## Table of outward shift of the neighbours and maximum shift of a host atom for zinc vacancies

This table lists outward shift of the neighbours and maximum shift of a host atom for 10 zinc vacancies. All values were calculated with Stillinger-Weber in LAMMPS.

```json
[
  {"crystal": "Zn3TeSeS", "crystal structure": "P3m1", "defect": "Zn vacancy (next to 3 S and 1 Se), cell of 35 atoms", "mean outward shift of neighbours (Å)": 0.151, "max. shift of a host atom (Å)": 0.2},
  {"crystal": "Zn3SeS2", "crystal structure": "R3m", "defect": "Zn vacancy (site 5 of 6), cell of 35 atoms", "mean outward shift of neighbours (Å)": 0.043, "max. shift of a host atom (Å)": 0.1},
  {"crystal": "Zn2TeSe", "crystal structure": "Pm", "defect": "Zn vacancy (site 1 of 6), cell of 23 atoms", "mean outward shift of neighbours (Å)": -0.077, "max. shift of a host atom (Å)": 0.3},
  {"crystal": "Zn3Cd3SeS5", "crystal structure": "P3m1", "defect": "Zn vacancy (site 1 of 3), cell of 35 atoms", "mean outward shift of neighbours (Å)": -0.215, "max. shift of a host atom (Å)": 0.6},
  {"crystal": "Zn2CdS3", "crystal structure": "P3m1", "defect": "Zn vacancy (site 1 of 4), cell of 35 atoms", "mean outward shift of neighbours (Å)": -0.322, "max. shift of a host atom (Å)": 0.3},
  {"crystal": "Zn3CdS4", "crystal structure": "P3m1", "defect": "Zn vacancy (site 2 of 3), cell of 31 atoms", "mean outward shift of neighbours (Å)": -0.323, "max. shift of a host atom (Å)": 0.3},
  {"crystal": "ZnS", "crystal structure": "P3m1", "defect": "Zn vacancy (site 1 of 8), cell of 47 atoms", "mean outward shift of neighbours (Å)": -0.324, "max. shift of a host atom (Å)": 0.3},
  {"crystal": "ZnSe", "crystal structure": "wurtzite", "defect": "Zn vacancy, cell of 35 atoms", "mean outward shift of neighbours (Å)": -0.364, "max. shift of a host atom (Å)": 0.4},
  {"crystal": "ZnCdSe2", "crystal structure": "P-4m2", "defect": "Zn vacancy, +3% biaxial strain in the (001) plane, cell of 31 atoms", "mean outward shift of neighbours (Å)": -0.366, "max. shift of a host atom (Å)": 0.4},
  {"crystal": "Zn2CdHg2Te5", "crystal structure": "Cm", "defect": "Zn vacancy (site 1 of 2), cell of 29 atoms", "mean outward shift of neighbours (Å)": -0.429, "max. shift of a host atom (Å)": 0.5}
]
```

Where the maximum shift of a host atom is larger, the outward shift of the neighbours is usually smaller. The Zn vacancy in Zn3Cd3SeS5 and the Zn vacancy in ZnS run against this tendency. The maximum shift of a host atom of the Zn vacancy in Zn3Cd3SeS5 is larger, at 0.6 Å against 0.3 Å. Yet its outward shift of the neighbours is larger, at −0.215 Å against −0.324 Å. For the 5 crystals that contain cadmium, the outward shift of the neighbours averages −0.331 Å. For all others it averages −0.114 Å.